**Values of mean nearest-neighbour distance, effective hole mass and band gap for crystals of space group C2/m that contain oxygen**

The following table covers 6 crystals of space group C2/m that contain oxygen. It shows their calculated mean nearest-neighbour distance, effective hole mass and band gap, obtained with PBEsol in Quantum ESPRESSO. The mean atomic mass is not a calculated result. It follows directly from the formula of each crystal.

```
crystal    mean nearest-neighbour distance (Å)  mean atomic mass (u)  hole mass (mₑ)  band gap (eV)
Ca6Ge2SO                                 2.523                 43.38           0.170          0.582
LiNbO3                                   1.968                 29.57           1.483          3.644
Ta2CdO6                                  1.918                 63.37           1.112          3.672
Zr2TiSiO8                                1.884                 32.20           1.985          1.517
SiGeO4                                   1.807                 27.45           1.261          2.955
MgSiO3                                   1.777                 20.08           2.512          4.606
```

The mean nearest-neighbour distance is largest for Ca6Ge2SO (2.523 Å) and smallest for MgSiO3 (1.777 Å). Sorting the rows by mean nearest-neighbour distance reveals a pattern. Crystals whose mean nearest-neighbour distance is larger tend to have an effective hole mass that is smaller, though not in every case. Not every pair fits. Compare LiNbO3 (mean nearest-neighbour distance 1.968 Å, effective hole mass 1.483 mₑ) with Ta2CdO6 (mean nearest-neighbour distance 1.918 Å, effective hole mass 1.112 mₑ). The mean nearest-neighbour distance is larger for LiNbO3, and yet the effective hole mass is larger.